This table summarizes Young's modulus, Debye temperature and formation energy of 12 crystals of three elements, as computed at the PBEsol+D3 level with GPAW.

| crystal | structure | Young's modulus (GPa) | elastic Debye temperature (K) | formation energy (eV/atom) |
|---|---|---|---|---|
| In2BiAs | P-4m2 | 46 | 169 | -0.033 |
| Cd3Te2Se | I-4m2 | 38 | 162 | -0.395 |
| Mg3ZnSe4 | P-43m | 46 | 241 | -1.064 |
| Ga3InP4 | P-43m | 112 | 380 | -0.332 |
| Ba4SeS3 | Pm-3m | 64 | 243 | -2.147 |
| GaIn3P4 | P-43m | 91 | 316 | -0.252 |
| SiGeC6 | P-4m2 | 576 | 1222 | 0.630 |
| GaB3N4 | P-43m | 555 | 1207 | -0.842 |
| Zn3Te2Se | I-4m2 | 66 | 237 | -0.438 |
| CsNa2Sb | Heusler | 28 | 173 | -0.413 |
| CsZnCl3 | cubic perovskite | 61 | 273 | -1.641 |
| CsNa2Bi | Heusler | 26 | 151 | -0.388 |

The data show a tendency for Debye temperature to be higher where Young's modulus is higher. For Zn3Te2Se and CsZnCl3, the trend is reversed: 66 GPa against 61 GPa in Young's modulus, but 237 K against 273 K in Debye temperature, so the Debye temperature of Zn3Te2Se is lower. Debye temperatures range from 151 K for CsNa2Bi to 1222 K for SiGeC6.